### Calculated maximum zone-centre phonon frequency without LO shift, minimum optical phonon frequency and density of crystals that contain selenium

For 18 crystals that contain selenium we compute the maximum zone-centre phonon frequency without LO shift, minimum optical phonon frequency and density with MACE-MPA-0, using MACE, and collect the results in the table below.

```
crystal     structure  max. phonon at Γ, no LO shift (cm⁻¹)  min. optical phonon at Γ (cm⁻¹)  density (g/cm³)
Cd2TeSe        P4/mmm                                122.08                            -32.2              6.8
CdSn2TeSe2       Imm2                                127.87                            -48.8              6.3
CdPbTeSe         P3m1                                139.65                             15.7              5.8
Sr5TeSe4         I4/m                                154.41                             62.1              4.5
Zn4SnSe5         R-3m                                171.88                            -26.7              6.2
CoPb2TeSe2       P3m1                                177.65                             30.0              8.3
CaSnSe2          R-3m                                180.54                             48.5              4.7
Zn2TeSe        Pmn2_1                                191.73                             40.8              5.3
Ge3SeS2          Immm                                194.42                            -91.7              4.7
Sr2YInSe5      Cmc2_1                                250.56                             38.5              5.0
Mg5ZnSe6       P4/mmm                                271.33                            -30.0              4.4
HfSn3Se2S6         Cm                                308.42                             50.2              4.9
LiGaSe2          Ibam                                314.31                             67.8              3.8
Ca4SeCI2         C2/m                                347.17                             59.1              3.8
La4Se3O3         P2/m                                351.56                           -130.3              6.0
Mg8TeSe3S4       P3m1                                376.28                             23.1              2.7
Na3AlSeC         Ima2                                622.79                            -82.8              2.5
Ba2H3Se6N       P-62m                               2146.09                           -130.4              4.2
```

LiGaSe2 shows the highest minimum optical phonon frequency in the table (67.8 cm⁻¹), while Ba2H3Se6N shows the lowest (-130.4 cm⁻¹). Across the table, the minimum optical phonon frequency and the density vary without a recognizable pattern. Whenever a phonon frequency in the table is negative, it represents an imaginary frequency, and the structure in question is not stable in this form. Not every crystal in this set is known to be makeable, since calculations of this kind do not decide the question. Some exist only on paper.